I calculated the densities of states near the Fermi level of 11 crystals of space group P-3m1 that contain nitrogen with LDA, using GPAW 26.7.0, and collected the results in the following table. Before these calculations, all structures had been relaxed with PBEsol. No calculation was needed for the mean atomic mass, as it was obtained from the formula of each crystal.

```
crystal   DOS within 0.2 eV of the Fermi level (states/eV per atom)  mean atomic mass (u)
Ti2RuC2N                                                       0.64                  39.1
ZrNb2N3                                                        0.44                  53.2
ZrW2N3                                                         0.43                  83.5
TaNb2N3                                                        0.43                  68.1
Ti4In2CN                                                       0.40                  55.9
Zr2NbN3                                                        0.38                  52.9
Nb4CN3                                                         0.36                  53.2
Ti2TaC2N                                                       0.34                  52.5
Zr2TiN3                                                        0.34                  45.4
Ta4CN3                                                         0.31                  97.2
HfTi2C2N                                                       0.24                  52.0
```

Across the table, the mean atomic mass did not follow the density of states near the Fermi level in any clear way. At the top end, the density of states near the Fermi level of Ti2RuC2N was 0.64 states/eV per atom. At the bottom end was HfTi2C2N, with a density of states near the Fermi level of 0.24 states/eV per atom.

It should be kept in mind that calculations of this kind cannot tell whether every one of these crystals can be made. Some have only been proposed on paper.